Gap between filled and empty levels, distance to the site's neighbours and change in volume per atom for point defects in crystals that contain lead, as calculated

For 6 point defects in crystals that contain lead, the table gives the gap between filled and empty levels, distance to the site's neighbours and change in volume per atom. These are calculated values, obtained with PBEsol in VASP 6.6.1.

```
crystal,crystal structure,defect,gap between filled and empty levels (eV),mean distance to neighbours (Å),change in volume (%)
ZrTiPb2O6,I4mm,"V-doped, cell of 40 atoms",0.5,2.0019,-1.46
RbPb2I5,I4/mcm,10% Se,0.2,3.0784,-0.84
SnPbSeS,Pmm2,12.5% P,0.0,2.8833,-0.72
MgPb2SeS2,P-3m1,"12.5% As, +3% biaxial strain in the (0001) plane",0.0,2.8760,0.19
PbSnS2,R-3m,"Se-doped, cell of 28 atoms",0.1,2.9733,0.89
SnPb5Se3S3,Cm,"Br-doped, cell of 24 atoms",0.0,3.1305,2.12
```

The mean gap between filled and empty levels is 0.0 eV for the 3 crystals that contain selenium and 0.3 eV for all the others. Crystals with a larger change in volume per atom mostly have a smaller gap between filled and empty levels. Se-doped PbSnS2 and SnPbSeS with 12.5% P go against this. Although Se-doped PbSnS2 has the larger change in volume per atom of the two (0.89 % and -0.72 %), its gap between filled and empty levels of 0.1 eV is larger than the 0.0 eV of SnPbSeS with 12.5% P.